Table 1 lists the effective electron mass and minimum direct gap of 13 crystals that contain indium, calculated at the LDA level with CP2K 2026.2. Prior to these calculations, all structures were relaxed with PBE. Unlike the other columns, the mean atomic mass is obtained from the formula rather than from the calculations.

```
crystal	mean atomic mass (u)	electron mass (mₑ)	minimum direct gap (eV)
Al2GaIn4P7 (R3m)	57.13	0.074	0.5
In2O3 (Ia-3)	55.53	0.146	0.7
GaInO3 (R-3)	46.51	0.156	1.5
Zn3GaInO6 (R3m)	43.33	0.157	0.8
Al3In4BN8 (Cm)	41.44	0.162	0.8
GaInO3 (Cm)	46.51	0.163	1.0
Zn4AlInO7 (P6_3/mmc)	39.64	0.206	1.1
AlGaIn2O6 (Cm)	42.23	0.206	1.3
ScInCdO4 (R3m)	48.03	0.220	1.1
ScZnInO4 (R3m)	41.31	0.246	1.6
ScIn3O6 (R3)	48.54	0.251	1.9
ScAlIn2O6 (Cm)	39.76	0.292	2.1
Sc2AlInO6 (R3)	32.77	0.458	3.3
```

The minimum direct gap ranges from 0.5 eV for Al2GaIn4P7 to 3.3 eV for Sc2AlInO6. Crystals with a larger minimum direct gap tend to have a larger effective electron mass as well. One departure from this trend involves GaInO3 (R-3) and GaInO3 (Cm): although the minimum direct gap of GaInO3 (R-3) is larger (1.5 eV versus 1.0 eV), its effective electron mass, 0.156 mₑ, is smaller than that of GaInO3 (Cm), 0.163 mₑ.